Using VASP with PBE, the gap between filled and empty levels, distance to the site's neighbours and change in volume per atom were calculated for 8 hafnium-doped crystals that contain oxygen. The table shows the results.

| crystal | crystal structure | defect | gap between filled and empty levels (eV) | mean distance to neighbours (Å) | change in volume (%) |
|---|---|---|---|---|---|
| Si3GeO8 | P2/m | Hf-doped, cell of 48 atoms | 3.5 | 2.019 | 2.2 |
| ZrTiSn2O6 | R3m | Hf-doped, cell of 40 atoms | 2.1 | 2.002 | -0.4 |
| TiGe2SnO6 | R3m | Hf-doped, cell of 40 atoms | 1.5 | 2.092 | 1.9 |
| LaLuO3 | P3m1 | Hf-doped, cell of 30 atoms | 0.5 | 2.035 | 0.0 |
| LaLuY2O6 | P3m1 | Hf-doped, cell of 30 atoms | 0.0 | 2.141 | -1.1 |
| K2NbSbO6 | Fm-3m | Hf-doped, cell of 40 atoms | 0.0 | 2.072 | 1.4 |
| TaNbB2O8 | I-4m2 | Hf-doped, cell of 48 atoms | 0.0 | 2.141 | 0.8 |
| TaCrO4 | Cmmm | Hf-doped, −3% biaxial strain in the (001) plane, cell of 24 atoms | 0.0 | 2.057 | 0.2 |

On the whole, the gap between filled and empty levels is smaller where the distance to the site's neighbours is larger. Hf-doped TiGe2SnO6 goes against this tendency. Its distance to the site's neighbours is larger than that of Hf-doped TaCrO4 (2.092 Å against 2.057 Å), yet its gap between filled and empty levels, 1.5 eV, is larger than the 0.0 eV of Hf-doped TaCrO4.